# How crystals that contain cadmium compare in bulk modulus, basal-plane Drude plasma energy and Poisson's ratio

What follows are the calculated bulk modulus, basal-plane Drude plasma energy and Poisson's ratio of 6 crystals that contain cadmium. The method was PBEsol, and the program was VASP 6.6.1.

```json
[
  {"crystal": "TlCd", "structure": "P4/mmm", "bulk modulus (GPa)": 39.9, "basal-plane Drude plasma energy (eV)": 9.26, "Poisson's ratio": 0.44},
  {"crystal": "BaCdPt", "structure": "P-6m2", "bulk modulus (GPa)": 52.0, "basal-plane Drude plasma energy (eV)": 4.13, "Poisson's ratio": 0.42},
  {"crystal": "CdAg", "structure": "CsCl type", "bulk modulus (GPa)": 97.7, "basal-plane Drude plasma energy (eV)": 9.17, "Poisson's ratio": 0.40},
  {"crystal": "CdAg2Au", "structure": "P-3m1", "bulk modulus (GPa)": 117.9, "basal-plane Drude plasma energy (eV)": 7.79, "Poisson's ratio": 0.39},
  {"crystal": "CdPt", "structure": "P4/mmm", "bulk modulus (GPa)": 169.6, "basal-plane Drude plasma energy (eV)": 6.64, "Poisson's ratio": 0.35},
  {"crystal": "Ti2Cd", "structure": "I4/mmm", "bulk modulus (GPa)": 103.8, "basal-plane Drude plasma energy (eV)": 3.50, "Poisson's ratio": 0.34}
]
```

Crystals with a higher Poisson's ratio tend to have a higher basal-plane Drude plasma energy as well. BaCdPt and CdAg2Au go against this tendency. BaCdPt has the higher Poisson's ratio, 0.42 against 0.39. Yet its basal-plane Drude plasma energy is lower, 4.13 eV against 7.79 eV.